### Band gaps for a set of crystals of two elements

This table contains band gaps of 7 crystals of two elements. The values come from AM05 calculations run in Quantum ESPRESSO 7.5. Structures used here come from an earlier relaxation with PBE+D3(BJ). The mean atomic mass is not a calculated result. It follows from the chemical formula.

```json
[
  {"crystal": "Bi2S3", "structure": "R-3m", "mean atomic mass (u)": 102.8, "band gap (eV)": 0.5},
  {"crystal": "WS2", "structure": "R3m", "mean atomic mass (u)": 82.7, "band gap (eV)": 0.9},
  {"crystal": "WSe2", "structure": "R3m", "mean atomic mass (u)": 113.9, "band gap (eV)": 0.9},
  {"crystal": "InS", "structure": "C2/m", "mean atomic mass (u)": 73.4, "band gap (eV)": 0.7},
  {"crystal": "InSe", "structure": "C2/m", "mean atomic mass (u)": 96.9, "band gap (eV)": 0.5},
  {"crystal": "TaS2", "structure": "P6_3/mmc", "mean atomic mass (u)": 81.7, "band gap (eV)": 0.0},
  {"crystal": "Bi2Te3", "structure": "R-3m", "mean atomic mass (u)": 160.2, "band gap (eV)": 0.2}
]
```

In this table, mean atomic mass and band gap appear unrelated. Similar mean atomic mass does not imply similar band gap: WS2 (82.7 u, 0.9 eV) and TaS2 (81.7 u, 0.0 eV) are an example.